**The maximum zone-centre phonon frequency without LO shift, Fermi velocity and volume per atom of crystals that contain copper**

Using LDA in CP2K 2026.2, the maximum zone-centre phonon frequency without LO shift, Fermi velocity and volume per atom were calculated for 17 crystals that contain copper, and these values make up the table below.

```
crystal               max. phonon at Γ, no LO shift (cm⁻¹)  mean Fermi velocity (×10⁵ m/s)  volume per atom (Å³)
CuSbTe2 (P3m1)                                         211                             4.2                30.373
CuSbSe2 (P3m1)                                         240                             4.1                24.670
CuSbS2 (P3m1)                                          344                             4.0                21.034
In2Cu (antifluorite)                                   164                            13.0                19.919
CuSnS2 (P4mm)                                          325                             6.4                19.149
YCu2Pb (Heusler)                                       175                             9.0                17.661
GaCdCu (Pmmm)                                          247                            10.6                17.282
Cu2AgSn (P-6m2)                                        278                             9.8                16.934
AlGaCu (Pmmm)                                          339                            10.6                15.482
CuS2 (R-3m)                                            293                             6.0                15.274
Al2Cu (antifluorite)                                   288                            11.7                15.233
CuPbO2 (P4mm)                                          547                             5.6                14.285
AlNiCu (P3m1)                                          362                             5.1                11.605
GaCuO2 (P4mm)                                          551                             5.2                11.583
CuO (P4_2/mmc)                                         566                             3.1                10.499
AlCuO2 (P4/mmm)                                        850                             1.9                 9.993
CuN2 (fluorite)                                        363                             6.7                 8.712
```

Crystals with a larger volume per atom tend to have a lower maximum zone-centre phonon frequency without LO shift, although this is a general tendency and not a strict rule. When CuSbS2 and Cu2AgSn are compared, the tendency is reversed: CuSbS2 has the larger volume per atom, 21.034 Å³ against 16.934 Å³, yet its maximum zone-centre phonon frequency without LO shift is higher, 344 cm⁻¹ against 278 cm⁻¹. Of all the crystals in the table, AlCuO2 has the highest maximum zone-centre phonon frequency without LO shift at 850 cm⁻¹, while In2Cu has the lowest maximum zone-centre phonon frequency without LO shift at 164 cm⁻¹. Among the 4 crystals that contain oxygen, the maximum zone-centre phonon frequency without LO shift averages 628 cm⁻¹, whereas the other crystals average 279 cm⁻¹. When only one element is changed down a group, as in CuSbS2 344 cm⁻¹, CuSbSe2 240 cm⁻¹, CuSbTe2 211 cm⁻¹, the maximum zone-centre phonon frequency without LO shift goes down at every step.